All 9 films that contain titanium in the table were calculated in Quantum ESPRESSO with PBE, and the density of states near the Fermi level and work function given are the resulting values. Before these calculations, all structures had been relaxed using LDA.

```
crystal         crystal structure                     film  DOS within 0.2 eV of the Fermi level (states/eV per atom)  work function (eV)
TiMoN2(10-10)               P-3m1                    9.8 Å                                                       0.44                 4.2
ZrTiSi3Ge(100)                 C2                    8.6 Å                                                       0.45                 4.0
HfTiSi2(010)               P2_1/m                    7.3 Å                                                       0.56                 3.8
TiO(10-10)                  P-62m                    7.1 Å                                                       0.71                 3.6
Ti3MoN2(100)                 Imm2                    4.1 Å                                                       0.81                 3.4
HfTiAg(001)                     –  12 Å, Hf at the surface                                                       1.06                 4.2
TiMo(110)                    C2/m                    9.8 Å                                                       1.20                 3.7
Ti2Ag(001)                      –  12 Å, Ti at the surface                                                       1.56                 4.0
Ti3Pb(0001)              P6_3/mmc                    7.0 Å                                                       1.98                 4.2
```

The table shows no clear relationship between the density of states near the Fermi level and the work function.